# Exercise: substitution energy and change in volume per atom for a set of point defects in crystals that contain oxygen

The table below listed the substitution energy and change in volume per atom of 9 point defects in crystals that contain oxygen, all calculated with r2SCAN in the unnamed code.

```
crystal   crystal structure                      defect  substitution energy (eV)  change in volume (%)
In2Si2O7               C2/m  Ti-doped, cell of 44 atoms                      −2.9                 −1.08
MgZn2O3                Pmm2   Y-doped, cell of 48 atoms                      −0.6                  2.46
TiV3O8                 Cmmm   N-doped, cell of 24 atoms                       3.2                  2.69
Sr3Al2O6             I4/mmm   P-doped, cell of 44 atoms                       7.8                  4.27
BaZrO3               I4/mcm  Sc-doped, cell of 30 atoms                       2.7                 −0.12
GeNi2O4              spinel  Cr-doped, cell of 28 atoms                      −1.0                  0.88
RuO2               P4_2/mnm   F-doped, cell of 24 atoms                      −0.8                  1.00
YGaO3                  Pnma   P-doped, cell of 40 atoms                       8.1                  4.15
CaCu2O3                Pmmn  Ag-doped, cell of 48 atoms                       1.0                  1.02
```

On the whole, the substitution energy was higher where the change in volume per atom was larger. Comparing Y-doped MgZn2O3 with Sc-doped BaZrO3 gave a counterexample. The change in volume per atom of Y-doped MgZn2O3, 2.46 %, was larger than that of Sc-doped BaZrO3, −0.12 %, whereas its substitution energy, −0.6 eV, was lower than the 2.7 eV found for Sc-doped BaZrO3. Reading down the column, we found the highest substitution energy for P-doped YGaO3 (8.1 eV) and the lowest substitution energy for Ti-doped In2Si2O7 (−2.9 eV). The defects carried no charge. Their energies assumed that atoms were exchanged with the pure elements.